For 8 point defects in crystals that contain tungsten, we calculated maximum shift of a host atom, maximum atomic spin moment and maximum gap near the Fermi level with PBEsol as implemented in VASP 6.6.1, and the results are collected below.

| crystal | crystal structure | defect | max. shift of a host atom (Å) | max. spin moment of an atom (μB) | max. gap near the Fermi level (eV) |
|---|---|---|---|---|---|
| Ba2SrWO6 | R-3 | W-on-Ba antisite, cell of 30 atoms | 0.871 | 1.10 | 1.5 |
| ZnWO4 | P2/c | F interstitial, cell of 25 atoms | 0.724 | 0.56 | 1.6 |
| MgZnW2O8 | P2 | Zn-on-W antisite (site 1 of 2), cell of 24 atoms | 0.144 | 0.69 | 2.7 |
| WTeSe | – | W-on-Te antisite, sheet, cell of 36 atoms | 0.176 | 0.86 | 0.8 |
| Li2ZrWO6 | R3 | Li vacancy (6-fold site), cell of 39 atoms | 0.139 | 0.09 | 3.1 |
| Li12WMoN8 | P-4m2 | N vacancy (next to 6 Li and 1 Mo), cell of 43 atoms | 0.135 | 0.34 | 1.4 |
| Na2WO4 | spinel | Na vacancy, cell of 27 atoms | 0.131 | 0.09 | 5.0 |
| WO3 | P4/mmm | W interstitial, −0.5% biaxial strain in the (001) plane, cell of 33 atoms | 0.581 | 1.82 | 1.0 |

The maximum shift of a host atom and the maximum atomic spin moment tend to go up together: where the maximum shift of a host atom is larger, the maximum atomic spin moment is mostly larger as well. Look at the F interstitial in ZnWO4 and the W-on-Te antisite in WTeSe to see that the rule is not strict: the F interstitial in ZnWO4 has a larger maximum shift of a host atom (0.724 Å against 0.176 Å), but a smaller maximum atomic spin moment (0.56 μB against 0.86 μB).